Crystals that contain zirconium: formation energy and mean nearest-neighbour distance

Formation energy and mean nearest-neighbour distance of 7 crystals that contain zirconium, from r2SCAN calculations in VASP 6.6.1. The mean atomic mass is not a calculated result. It follows from the formula.

```
crystal	structure	formation energy (eV/atom)	mean nearest-neighbour distance (Å)	mean atomic mass (u)
ZrHfTiSiO8	I-4	-3.511	1.8165	39.47
Zr3TiO8	Amm2	-3.613	2.0072	37.46
ZrHf5N6	P2/m	-1.991	2.2418	88.98
Zr5HfN4	Pm	-1.648	2.2823	69.06
ZrAlWC	P3m1	-0.418	2.3459	78.51
ZrHfSO	P3m1	-2.063	2.4306	79.44
SrZrAl8	C2/m	-0.154	2.7403	39.47
```

SrZrAl8 has the largest mean nearest-neighbour distance (2.7403 Å), and ZrHfTiSiO8 has the smallest mean nearest-neighbour distance (1.8165 Å). On the whole, the larger the mean nearest-neighbour distance, the higher the formation energy. An exception is ZrHfSO: its mean nearest-neighbour distance is larger than that of Zr5HfN4 (2.4306 Å against 2.2823 Å), yet its formation energy is lower (-2.063 eV/atom against -1.648 eV/atom).